## Band gap and surface energy relative to the bulk and H2 calculated for films that contain tin

Listed below are the band gap and surface energy relative to the bulk and H2 of 7 films that contain tin. The values were calculated with VASP at the PBEsol level.

| crystal | crystal structure | film | band gap (eV) | surface energy against bulk and H2 (J/m²) |
|---|---|---|---|---|
| SiGe4Sn(100) | Imm2 | 6.1 Å, H-capped | 1.0 | 0.305 |
| Ge2Sn(100) | C2/m | 12.6 Å, H-capped | 0.2 | 0.445 |
| Si3Sn(001) | Pmma | 11.4 Å, H-capped | 0.0 | 0.694 |
| Ge3Sn(10-10) | P-3m1 | 7.2 Å, H-capped | 0.6 | 0.305 |
| SiGe3Sn2(11-20) | P3m1 | 6.3 Å, H-capped | 1.1 | 0.320 |
| Si7Sn(010) | Cmm2 | 14.3 Å, H-capped | 0.3 | 0.382 |
| Si3GeSn2(100) | Imm2 | 6.2 Å, H-capped | 1.0 | 0.260 |

A broad inverse correlation between band gap and surface energy relative to the bulk and H2 is observed, with a larger band gap mostly going together with a lower surface energy relative to the bulk and H2. An exception is provided by SiGe3Sn2(11-20) and SiGe4Sn(100): SiGe3Sn2(11-20) has the larger band gap (1.1 eV against 1.0 eV), yet its surface energy relative to the bulk and H2 is higher (0.320 J/m² against 0.305 J/m²). The band gaps range from 0.0 eV for Si3Sn(001) to 1.1 eV for SiGe3Sn2(11-20).